### Data on crystals of two elements: densities of states near the Fermi level

For 17 crystals of two elements, the densities of states near the Fermi level given here were obtained from LDA calculations carried out with GPAW. The mean atomic mass listed in the table is not a result of the calculations but follows directly from the chemical formula.

| crystal | structure | DOS within 0.2 eV of the Fermi level (states/eV per atom) | mean atomic mass (u) |
|---|---|---|---|
| Pt5Mo | Cm | 0.977 | 178.6 |
| VN | zinc blende | 0.951 | 32.5 |
| ZrHf | WC type | 0.922 | 134.9 |
| Ta2Te | P-3m1 | 0.832 | 163.2 |
| LuHg | CsCl type | 0.794 | 187.8 |
| Cr3Si | Pm-3n | 0.668 | 46.0 |
| NiS | NiAs type | 0.594 | 45.4 |
| NbPd2 | Immm | 0.592 | 101.9 |
| TiPd3 | Cu3Au type | 0.542 | 91.8 |
| WP | I4_1md | 0.522 | 107.4 |
| NbAs2 | I4/mmm | 0.454 | 80.9 |
| ReB3 | R-3m | 0.321 | 54.7 |
| Ta3Ga2 | P4/mbm | 0.319 | 136.5 |
| Au5Sb | R32 | 0.277 | 184.4 |
| Ag3Sn | Pmmn | 0.271 | 110.6 |
| NbN | WC type | 0.124 | 53.5 |
| TiB2 | P6/mmm | 0.123 | 23.2 |

Of all the crystals in the table, Pt5Mo shows the highest density of states near the Fermi level (0.977 states/eV per atom) and TiB2 the lowest (0.123 states/eV per atom). No evident connection between the mean atomic mass and the density of states near the Fermi level emerges from these data. LuHg and Au5Sb nearly match in mean atomic mass, at 187.8 u and 184.4 u, but not in density of states near the Fermi level, where they give 0.794 states/eV per atom and 0.277 states/eV per atom.